# A table of crystals of space group Cm and their minimum direct gaps

We calculated the minimum direct gaps of 13 crystals of space group Cm. The method was G0W0@PBE, and the program was VASP. The results fill the table below. These calculations start from structures that were already relaxed with PBE+D3(BJ). One column needs no calculation. The mean atomic mass comes straight from the formula.

```
crystal     minimum direct gap (eV)  mean atomic mass (u)
AlB2PN2                        3.02                  17.9
Al2GaBN4                       4.33                  23.8
Al2BAsN4                       2.46                  24.5
AlInS3                         2.77                  47.6
WMoO4                          2.19                  57.3
WMo3S8                         1.91                  60.7
WMo2S6                         1.67                  63.1
Sn2SeS3                        1.82                  68.8
W2Mo2Se3S5                     1.66                  79.7
ZrHfSe2S2                      1.17                  82.0
WSeS                           1.81                  98.3
W2Se3S                         1.69                 106.1
WMoTe4                         1.24                 131.7
```

Al2GaBN4 has the largest minimum direct gap in the table, at 4.33 eV. ZrHfSe2S2 has the smallest, at 1.17 eV. The minimum direct gap and the mean atomic mass tend to move in opposite directions. Where the minimum direct gap is larger, the mean atomic mass is usually lower. WSeS and WMo2S6 go against the trend. The minimum direct gap is 1.81 eV for WSeS and 1.67 eV for WMo2S6. But the mean atomic mass is 98.3 u for WSeS and 63.1 u for WMo2S6, so it is higher for WSeS.